For 10 crystals that contain bismuth I ran PET-OMat-S calculations in UPET to get the Young's modulus, density and volume per atom. The values are in the table.

| crystal | Young's modulus (GPa) | density (g/cm³) | volume per atom (Å³) |
|---|---|---|---|
| Lu3CoPt2Bi3 (Imm2) | 123.04 | 12.5 | 23.6 |
| ScAl2BiO6 (R3) | 226.09 | 6.3 | 10.7 |
| La4Bi3Sb (Pm-3m) | 60.17 | 7.4 | 36.5 |
| Sr2MgCd3Bi2Sb2 (Cm) | 39.11 | 6.2 | 32.3 |
| Ba2Pd4Bi3P (P4mm) | 52.81 | 8.6 | 26.3 |
| Rb2Bi3 (Fmmm) | 17.09 | 6.0 | 43.8 |
| AlGaBiAs (I2_12_12_1) | 71.17 | 5.6 | 28.2 |
| Ca3Zn6BiAs3P2 (P31m) | 75.13 | 5.1 | 21.8 |
| Cu2BiSb (P-6m2) | 58.49 | 9.2 | 20.8 |
| GaIn3BiAs3 (Amm2) | 49.66 | 5.7 | 30.7 |

ScAl2BiO6 has the highest Young's modulus in the table (226.09 GPa), and Rb2Bi3 has the lowest Young's modulus (17.09 GPa). As a rough rule, a higher Young's modulus comes with a smaller volume per atom in these crystals. I note Lu3CoPt2Bi3 as an exception. Against Cu2BiSb, it has the higher Young's modulus (123.04 GPa against 58.49 GPa), while its volume per atom is larger (23.6 Å³ against 20.8 Å³).